Calculated minimum direct gap, density and volume per atom of crystals of space group P-3m1 that contain nitrogen

For 13 crystals of space group P-3m1 that contain nitrogen, the minimum direct gap, density and volume per atom were calculated with PBE, using Quantum ESPRESSO, and the results are collected in the following table. Unlike the other columns, the mean atomic mass is obtained from the formula alone and was not calculated.

```
crystal  minimum direct gap (eV)  density (g/cm³)  mean atomic mass (u)  volume per atom (Å³)
Li2HfN2                      2.7             7.30                  44.1                10.032
YGa2N3                       1.4             6.55                  45.1                11.420
AlGa2N3                      2.4             6.20                  34.7                 9.310
YScInN3                      1.0             6.14                  48.5                13.100
Ba2NF                        1.7             5.53                  76.9                23.093
Zr2SN2                       1.6             5.46                  48.5                14.744
Al2GaN3                      2.7             5.16                  27.6                 8.883
YAl2N3                       1.5             4.87                  30.8                10.514
SrMg2N2                      1.7             3.72                  32.8                14.666
ScAl2N3                      2.6             3.47                  23.5                11.243
Ca2NF                        1.7             2.92                  28.3                16.075
CaMg2N2                      2.0             2.90                  23.3                13.387
Ca2NCl                       2.3             2.76                  32.4                19.516
```

The highest density in the table is found for Li2HfN2, at 7.30 g/cm³, and the lowest density for Ca2NCl, at 2.76 g/cm³. The mean atomic mass and the density are seen to rise together in most cases, so that crystals with a higher mean atomic mass tend to show a higher density. The trend does not hold for Ba2NF and Li2HfN2: although Ba2NF has the higher mean atomic mass of the two (76.9 u against 44.1 u), its density of 5.53 g/cm³ is lower than the 7.30 g/cm³ of Li2HfN2. For Ba2NF, the volume per atom is 23.093 Å³, whereas for Li2HfN2 it is 10.032 Å³. This difference is large enough that Ba2NF is the less dense crystal, even though its atoms are heavier on average.